**Table of Poisson's ratio, Young's modulus and mean nearest-neighbour distance for crystals of space group I4mm**

This page collects Poisson's ratio, Young's modulus and mean nearest-neighbour distance for 15 crystals of space group I4mm. All values come from PET-MAD-S 1.6 calculations in UPET.

| crystal | Poisson's ratio | Young's modulus (GPa) | mean nearest-neighbour distance (Å) |
|---|---|---|---|
| TiTaNbC3 | 0.215 | 418.1 | 2.18 |
| Hf2NbC2N | 0.219 | 400.5 | 2.25 |
| TaNbWC3 | 0.299 | 333.7 | 2.18 |
| HfTaNbN3 | 0.288 | 316.8 | 2.19 |
| LuScInN3 | 0.207 | 315.3 | 2.27 |
| Zr3HfIn4N8 | 0.244 | 301.9 | 2.28 |
| ScInBiN3 | 0.265 | 176.0 | 2.28 |
| BaRh2AsP | 0.276 | 101.0 | 2.58 |
| SnP | 0.258 | 94.7 | 2.59 |
| SrAgSi3 | 0.312 | 81.7 | 2.68 |
| InCu2Au2Sn | 0.391 | 63.0 | 2.69 |
| Zn2InCd3Pt2 | 0.400 | 60.6 | 2.80 |
| Na4Ag4Te2SeS | 0.314 | 40.1 | 2.86 |
| Cs2AgBiI5Br | 0.319 | 21.5 | 3.18 |
| Cs2PtCl5F | 0.247 | 18.4 | 2.53 |

With 2.25 Å and 2.28 Å, Hf2NbC2N and ScInBiN3 hardly differ in mean nearest-neighbour distance. Their Young's moduli, 400.5 GPa and 176.0 GPa, differ clearly. Most crystals that have a larger mean nearest-neighbour distance show a lower Young's modulus. The tendency does not hold for InCu2Au2Sn and Cs2PtCl5F. With 2.69 Å against 2.53 Å, InCu2Au2Sn has the larger mean nearest-neighbour distance, yet its Young's modulus (63.0 GPa) is higher than that of Cs2PtCl5F (18.4 GPa).